## Table of density, elastic constant C11 and elastic constant C13 for crystals of three elements

The table below lists the density, elastic constant C11 and elastic constant C13 of 10 crystals of three elements, all calculated with SevenNet-0 in SevenNet 0.13.0.

```
crystal   structure  density (g/cm³)  C11 (GPa)  C13 (GPa)
AlNi6Ru      P4/mmm            8.748        333     190.60
Ni2RhMo        P3m1            9.959        352     176.48
BeFeNi2      P4/mmm            7.396        204     136.48
Co2PtSi6     I4/mmm            6.400        165     131.88
InCo2Ni      I4/mmm            9.127        169     128.74
ZrMnO3          R3c            5.079        232     100.62
GeSn2N4         R3m            6.886        278      93.88
MgZnS2       P4/mmm            3.689        132      59.60
Zn2SnF6       P-62m            4.602         99      46.94
CaLaBi       I4/mmm            6.387         40      26.44
```

As a rule, though with exceptions, the elastic constant C11 is higher where the elastic constant C13 is higher. This does not hold for Co2PtSi6 and GeSn2N4, though: the elastic constant C13 of Co2PtSi6 is higher (131.88 GPa compared with 93.88 GPa), yet its elastic constant C11 is lower than that of GeSn2N4 (165 GPa compared with 278 GPa).